The values in this table are calculated bulk modulus, mean nearest-neighbour distance and birefringence for 6 crystals of space group P3_121, obtained with PBEsol as implemented in VASP.

| crystal | bulk modulus (GPa) | mean nearest-neighbour distance (Å) | birefringence, extraordinary less ordinary index |
|---|---|---|---|
| S | 12 | 2.069 | 0.8541 |
| TiO2 | 35 | 1.808 | 0.0364 |
| B2S3 | 30 | 1.805 | -0.1004 |
| InPO4 | 19 | 1.629 | 0.0231 |
| SiO2 | 30 | 1.621 | 0.0095 |
| BeF2 | 18 | 1.552 | 0.0033 |

Within this table, the bulk modulus does not follow the birefringence in any clear way. The 3 crystals that contain oxygen have a mean bulk modulus of 28 GPa, the others one of 20 GPa.